### A table of bulk modulus and mean nearest-neighbour distance for crystals of space group Cm

The table below lists the bulk modulus and mean nearest-neighbour distance of 16 crystals of space group Cm, calculated with PET-OMAD-S in UPET.

| crystal | bulk modulus (GPa) | mean nearest-neighbour distance (Å) |
|---|---|---|
| Al5GaIn2As6N2 | 77 | 2.2060 |
| Ta4Nb2AsPC4 | 212 | 2.1966 |
| NbSi3Ge2C2 | 135 | 2.0412 |
| TaNbC2 | 291 | 2.2078 |
| Cs4GeSnICl11 | 11 | 2.6774 |
| Al5AsP4 | 79 | 2.3753 |
| MgPb4Se2S3 | 48 | 2.7912 |
| Al3In2Sb2N3 | 90 | 2.1069 |
| Zr5HfC3N3 | 232 | 2.2865 |
| GaIn3Te3Se | 46 | 2.9213 |
| Al2In4SbAs5 | 55 | 2.5353 |
| Zn2Cd3Se2S3 | 61 | 2.4270 |
| Al3GaTe2S4 | 29 | 2.3383 |
| ScAl2In3N6 | 151 | 1.9853 |
| ScNbSi2Te8 | 30 | 2.6949 |
| AlGaIn4N6 | 147 | 2.0324 |

- Start with the extremes: the bulk modulus is highest for TaNbC2, at 291 GPa, and lowest for Cs4GeSnICl11, at 11 GPa.
- Crystals with a higher bulk modulus mostly have a smaller mean nearest-neighbour distance.
- NbSi3Ge2C2 and TaNbC2 break the rule: TaNbC2 has a higher bulk modulus (291 GPa against 135 GPa) and still a larger mean nearest-neighbour distance (2.2078 Å against 2.0412 Å).